**Minimum direct gap, electron affinity and ionisation energy across films that contain sodium**

Here we have 16 films that contain sodium, and for each one the minimum direct gap, electron affinity and ionisation energy were calculated with r2SCAN, using VASP. The crystal structures were relaxed beforehand with PBEsol, and these calculations start from those structures.

| crystal | crystal structure | film | minimum direct gap (eV) | electron affinity (eV) | ionisation energy (eV) |
|---|---|---|---|---|---|
| NaBr(110) | rock salt | 8.4 Å | 4.501 | 1.830 | 6.3 |
| Na2S(001) | Pnma | 16.6 Å | 2.490 | 1.591 | 4.1 |
| NaBiTe2(11-20) | R3m | 5.2 Å | 1.266 | 4.253 | 5.4 |
| KNaCl2(110) | – | 9 Å, Na at the surface | 4.921 | 1.704 | 6.6 |
| Na3Sb(0001) | P6_3/mmc | 14.2 Å | 1.044 | 1.851 | 2.9 |
| K2Na3Cl5(001) | – | 14 Å, K at the surface | 5.476 | 0.368 | 5.8 |
| NaSnN(11-20) | P6_3mc | 6.6 Å | 0.926 | 2.595 | 3.5 |
| Na2CdSnS4(001) | I-42m | 16.4 Å | 0.933 | 5.533 | 6.5 |
| NaC(110) | I4_1/acd | 11.8 Å | 3.499 | 1.654 | 5.2 |
| Na3P(0001) | P6_3/mmc | 4.4 Å | 0.772 | 1.808 | 2.6 |
| Na2O(111) | antifluorite | 19.2 Å | 2.097 | 1.060 | 3.2 |
| NaLiCl2(110) | P4/mmm | 8.1 Å | 6.182 | 0.878 | 7.1 |
| Na4SnS4(001) | P-42_1c | 10.4 Å | 2.630 | 3.555 | 6.2 |
| NaGaTe2(101) | I4/mcm | 15.5 Å | 1.072 | 4.193 | 5.1 |
| NaBiS2(100) | Fdd2 | 9.9 Å | 1.151 | 3.812 | 4.9 |
| NaAgCl2(110) | P4/mmm | 11.0 Å | 3.182 | 3.192 | 5.2 |

There is a tendency here: where the minimum direct gap is larger, the ionisation energy is usually higher too. The tendency does not hold for every pair. Na2S(001) has the larger minimum direct gap (2.490 eV against 0.933 eV for Na2CdSnS4(001)), yet its ionisation energy of 4.1 eV is lower than that of Na2CdSnS4(001), at 6.5 eV.

We see the same kind of exception again with Na2O(111) and NaGaTe2(101). Here Na2O(111) has the larger minimum direct gap, 2.097 eV against 1.072 eV for NaGaTe2(101), so you might expect its ionisation energy to follow, but the ionisation energy of Na2O(111) is lower, at 3.2 eV compared with 5.1 eV. If you run down the column, NaLiCl2(110) has the highest ionisation energy at 7.1 eV, and Na3P(0001) has the lowest at 2.6 eV.